The table lists band gap and Young's modulus for 10 crystals that contain carbon, calculated with vdW-DF-cx in SIESTA 5.4.2. Unlike the other columns, the mean atomic mass is taken from the formula.

| crystal | structure | band gap (eV) | Young's modulus (GPa) | mean atomic mass (u) |
|---|---|---|---|---|
| SiC | wurtzite | 2.2 | 437.6 | 20.05 |
| SiC | zinc blende | 1.3 | 435.1 | 20.05 |
| SiSnC2 | P-4m2 | 1.1 | 284.8 | 42.70 |
| Ta2VC3 | P-6 | 0.0 | 223.0 | 74.81 |
| SnC | zinc blende | 0.7 | 194.9 | 65.36 |
| Sc3CdC | Pm-3m | 0.0 | 132.9 | 51.86 |
| HfSnC2 | P-4m2 | 0.5 | 126.3 | 80.31 |
| MgSc3C | Pm-3m | 0.0 | 125.2 | 34.24 |
| MgSc6CdC2 | Fm-3m | 0.0 | 124.2 | 43.05 |
| HfSiC2 | P-4m2 | 0.0 | 114.0 | 57.65 |

The highest Young's modulus belongs to SiC (wurtzite), at 437.6 GPa. The lowest Young's modulus belongs to HfSiC2, at 114.0 GPa. Band gap and Young's modulus tend to rise together. HfSnC2 is an exception: its band gap is larger than that of Ta2VC3 (0.5 eV against 0.0 eV), yet its Young's modulus is lower (126.3 GPa against 223.0 GPa). Mean Young's modulus: 317.9 GPa for the 4 crystals that contain silicon, 154.4 GPa for the rest.